The shear modulus, volume per atom and maximum zone-centre phonon frequency without LO shift shown in the table for 8 crystals that contain nickel are not measured but computed, using SevenNet-0 as implemented in SevenNet. Mean atomic mass is included for comparison, but it comes from the formula and not from the calculations.

```
crystal           shear modulus (GPa)  mean atomic mass (u)  volume per atom (Å³)  max. phonon at Γ, no LO shift (cm⁻¹)
Fe3NiB4 (Pmn2_1)                   81                  33.7                   7.9                                 748.3
AlFeNi6 (P4/mmm)                   58                  54.4                  11.1                                 333.8
NiPdRu2Si4 (Pm)                    53                  59.9                  13.6                                 360.4
Fe2Co3Ni3 (Pmmm)                   53                  58.1                  11.0                                 260.9
CoNi3Si2Ge2 (Pm)                   35                  54.6                  12.7                                 350.7
Ni2O3 (R-3c)                       28                  33.1                   9.5                                 356.0
Ni3Sn3Bi (Cm)                      19                 105.9                  19.0                                 190.5
NaNiCuS2 (P3m1)                    16                  41.9                  16.8                                 269.1
```

Of all the crystals in the table, Fe3NiB4 has the highest shear modulus, at 81 GPa, whereas NaNiCuS2 has the lowest shear modulus, at 16 GPa. If we order the crystals by shear modulus, we see that those with a higher shear modulus mostly have a smaller volume per atom, though not in every case. NiPdRu2Si4 and Ni2O3 run against this tendency. NiPdRu2Si4 has the higher shear modulus (53 GPa against 28 GPa), while its volume per atom of 13.6 Å³ is larger than the 9.5 Å³ of Ni2O3. Grouping the table in two, the 3 crystals that contain iron reach a mean shear modulus of 64 GPa, and the other crystals one of 30 GPa.

Calculations of this kind do not show whether all of these crystals can actually be made, and some of them exist only on paper.